## Table of density and formation energy: crystals that contain hafnium

The table below lists the density and formation energy of 6 crystals that contain hafnium, all calculated with r2SCAN+rVV10+SOC in the unnamed code.

| crystal | structure | density (g/cm³) | formation energy (eV/atom) |
|---|---|---|---|
| Hf4CN3 | I4/mmm | 13.60 | -1.82 |
| HfTiTe2 | P-62m | 9.00 | -0.75 |
| Hf5TiTe6 | P-62m | 10.34 | -0.78 |
| Hf3C2N | I4/mmm | 13.13 | -1.49 |
| HfTi2Te3 | P-62c | 8.33 | -0.75 |
| CaHfF6 | Fm-3m | 3.62 | -4.14 |

At the upper end of the density range is Hf4CN3, with 13.60 g/cm³. At the lower end is CaHfF6, with 3.62 g/cm³. If you compare density with formation energy row by row, no consistent trend shows up.